Below are 7 films with (11-20) faces with their ionisation energy and minimum direct gap. The values come from calculations with WC, run in PySCF. The crystal structures were relaxed beforehand with a different method, PBEsol.

| crystal | crystal structure | film | ionisation energy (eV) | minimum direct gap (eV) |
|---|---|---|---|---|
| GeSnTeSe(11-20) | R3m | 8.4 Å | 4.6 | 0.72 |
| CdPbTe2(11-20) | R-3m | 4.4 Å | 4.9 | 1.41 |
| Al2AsP(11-20) | R3m | 7.9 Å | 5.7 | 1.48 |
| Pb2TeS(11-20) | R-3m | 4.4 Å | 4.8 | 1.58 |
| Al2SbP(11-20) | R3m | 4.1 Å | 5.7 | 1.89 |
| AlInAsP(11-20) | P3m1 | 4.1 Å | 5.7 | 2.07 |
| AlP(11-20) | wurtzite | 3.9 Å | 6.1 | 2.38 |

The ionisation energy is highest for AlP(11-20) (6.1 eV) and lowest for GeSnTeSe(11-20) (4.6 eV). The minimum direct gap and the ionisation energy tend to rise together. A larger minimum direct gap mostly goes with a higher ionisation energy. Pb2TeS(11-20) is an exception. Its minimum direct gap is larger than that of CdPbTe2(11-20) (1.58 eV against 1.41 eV). But its ionisation energy is lower: 4.8 eV against 4.9 eV.